# Table of band gaps for crystals that contain strontium

Scope: 12 crystals that contain strontium. Quantities: band gaps. Method: G0W0@PBEsol, run in VASP. The geometries used here come from an earlier relaxation with PBEsol. Mean atomic mass is derived from the formula, not from the calculations.

```
crystal    structure  mean atomic mass (u)  band gap (eV)
SrGaSiH         P3m1                    47           0.71
SrCl2       fluorite                    53           7.61
SrZrO3          P4mm                    45           5.17
Sr2HfTiO6     P4/mmm                    50           4.19
Sr2HfSnO6      Fm-3m                    57           5.74
SrC2            C2/c                    37           3.98
BaSrTi2O6        R3m                    42           3.71
SrHfO3          P4mm                    63           5.57
SrTe       rock salt                   108           2.72
SrGaGeH         P3m1                    58           0.86
SrCaO4          I422                    32           5.14
Sr3MgO4        Pm-3m                    44           3.63
```

Of all entries, SrCl2 has the largest band gap (7.61 eV). The smallest belongs to SrGaSiH (0.71 eV). The mean atomic mass does not follow the band gap in any clear way here.